The table lists the Debye temperature, longitudinal speed of sound and volume per atom of 8 crystals that contain nitrogen. We calculate all values with PET-MAD-S 1.6 in UPET 0.3.1.

```
crystal           elastic Debye temperature (K)  longitudinal speed of sound (km/s)  volume per atom (Å³)
NaSnN (P6_3mc)                              388                               4.844                17.614
Pt2BiN3 (P2_1)                              235                               3.502                15.606
CaScAgN2 (R3m)                              366                               5.223                14.908
Zr8SiCN6 (C2/m)                             595                               7.337                13.089
Zr3Hf3CN5 (P2/m)                            534                               6.254                12.056
ZrTaN2 (C2/m)                               593                               6.567                11.251
Ge5SnN8 (F-43m)                             691                               7.798                10.441
AlGa4N5 (R-3m)                              760                               8.230                 9.143
```

Crystals with a larger volume per atom tend to have a lower longitudinal speed of sound. Compared with Pt2BiN3, NaSnN goes against the trend. It has a larger volume per atom, 17.614 Å³ instead of 15.606 Å³, and still its longitudinal speed of sound of 4.844 km/s is higher than the 3.502 km/s of Pt2BiN3. NaSnN has the largest volume per atom in the table (17.614 Å³), and AlGa4N5 has the smallest volume per atom (9.143 Å³).